Calculated values: minimum direct gap and electron affinity of films with (100) faces

For 12 films with (100) faces, the minimum direct gap and electron affinity were computed with vdW-DF-C09 using SIESTA, and the results are given in the table. Structural relaxation preceded the calculations and was carried out with PBE.

```
crystal         crystal structure              film  minimum direct gap (eV)  electron affinity (eV)
Ge3Sn2(100)                  C2/m  12.5 Å, H-capped                      0.2                   4.314
Si2GeC(100)                Pmn2_1            12.4 Å                      0.4                   4.711
Al3AsP2(100)                I-4m2             5.9 Å                      0.5                   5.093
Sc3Al2N5(100)                C2/m            13.9 Å                      1.2                   3.625
AlGa2As3(100)                Imm2            10.2 Å                      1.3                   4.163
Cs2S3(100)                 Cmc2_1            15.7 Å                      1.4                   2.391
CdSn2O3(100)                 C2/m             9.1 Å                      1.6                   2.933
ScInO3(100)                  C2/m             5.8 Å                      1.8                   4.215
TiWO5(100)                 Pmn2_1             3.8 Å                      2.6                   4.153
Sr2ZrTiO6(100)               I4/m             8.5 Å                      2.9                   3.010
BaSrHf2O6(100)              I-42m             8.8 Å                      3.6                   2.101
ZrHfO4(100)                 I-4m2             8.0 Å                      4.2                   2.870
```

- Crystals with a larger electron affinity generally have a smaller minimum direct gap.
- Compared with Sc3Al2N5(100), ScInO3(100) has a larger electron affinity (4.215 eV versus 3.625 eV) but a larger minimum direct gap (1.8 eV versus 1.2 eV), contrary to the general pattern.
- The 3 crystals that contain aluminium have a mean electron affinity of 4.294 eV, compared with 3.411 eV for the rest.
- Of the crystals listed, Al3AsP2(100) has the largest electron affinity, at 5.093 eV, and BaSrHf2O6(100) has the smallest, at 2.101 eV.